Calculated density and volume per atom of crystals that contain aluminium

The following table holds results for 13 crystals that contain aluminium, namely their density and volume per atom. These were computed with PET-OMat-S in UPET. The calculations describe the crystals as given, but they do not establish that all of them can be made. Some have so far existed only on paper.

\begin{tabular}{lrr}
\hline
crystal & density (g/cm³) & volume per atom (Å³) \\
\hline
Al7Sb3AsP3 (P1) & 3.45 & 24.8 \\
GaAl3As4 (P-43m) & 3.96 & 23.6 \\
AlBAs2 (R3m) & 4.16 & 18.7 \\
Al3Ga2As5 (C2) & 4.18 & 23.6 \\
ScAl2InN4 (I-4) & 4.38 & 12.8 \\
TiAl10W (P312) & 4.40 & 15.8 \\
AlBSbAs (Pc) & 4.59 & 21.2 \\
LiAl2Pd (Heusler) & 4.89 & 14.2 \\
NbAl2 (I4/mmm) & 4.91 & 16.6 \\
ScAlAg2 (Heusler) & 6.64 & 18.0 \\
Al3Co2Ru (P4/mmm) & 6.74 & 12.3 \\
LuAlO3 (Imma) & 8.21 & 10.1 \\
Hf3Al3C5 (P6\_3/mmc) & 8.51 & 12.0 \\
\hline
\end{tabular}

The volume per atom mostly runs against the density, so that a higher density tends to come with a smaller volume per atom. This does not hold for ScAlAg2 and ScAl2InN4. Although ScAlAg2 has the higher density of the two (6.64 g/cm³ against 4.38 g/cm³), its volume per atom is larger, at 18.0 Å³ against 12.8 Å³.

Comparing ScAlAg2 with ScAl2InN4, the volume per atom alone would suggest a lower density for ScAlAg2. Its atoms, however, are heavier on average, at 72 u compared with 34 u. As density equals mean atomic mass over volume per atom, this makes ScAlAg2 the denser crystal. Of the crystals in the table, Al7Sb3AsP3 has the largest volume per atom, at 24.8 Å³, and LuAlO3 has the smallest, at 10.1 Å³.